### Computed mean nearest-neighbour distance and work function for a set of films with (001) faces

Listed below are 13 films with (001) faces and their mean nearest-neighbour distance and work function, each computed in SIESTA 5.4.2 with PBEsol.

| crystal | crystal structure | film | mean nearest-neighbour distance (Å) | work function (eV) |
|---|---|---|---|---|
| Zr2AlPt(001) | – | 8 Å, Al at the surface | 2.737 | 3.90 |
| VC(001) | rock salt | 8.2 Å | 1.986 | 4.18 |
| CsO2(001) | I4/mmm | 17.9 Å | 1.858 | 3.94 |
| LaTe(001) | – | 10 Å, La at the surface | 3.136 | 2.61 |
| Si(001) | I4_1/amd | 7.2 Å | 2.450 | 4.38 |
| ReW3Mo2(001) | – | 13 Å, Re at the surface | 2.668 | 4.72 |
| Al(001) | fcc | 10.0 Å | 2.845 | 4.15 |
| AuSn4(001) | – | 10 Å, Sn at the surface | 2.803 | 4.28 |
| ZrTiNi2Si4(001) | – | 10 Å, Zr at the surface | 2.351 | 2.72 |
| TaW3Mo2(001) | – | 13 Å, Ta at the surface | 2.696 | 4.54 |
| YSb(001) | rock salt | 12.2 Å | 3.021 | 4.02 |
| In(001) | I4/mmm | 11.2 Å | 3.315 | 3.88 |
| Al5Co(001) | P2/m | 19.4 Å | 2.588 | 3.95 |

No clear relation between mean nearest-neighbour distance and work function is apparent in this table. Of the crystals listed, In(001) has the largest mean nearest-neighbour distance, 3.315 Å, and CsO2(001) has the smallest mean nearest-neighbour distance, 1.858 Å.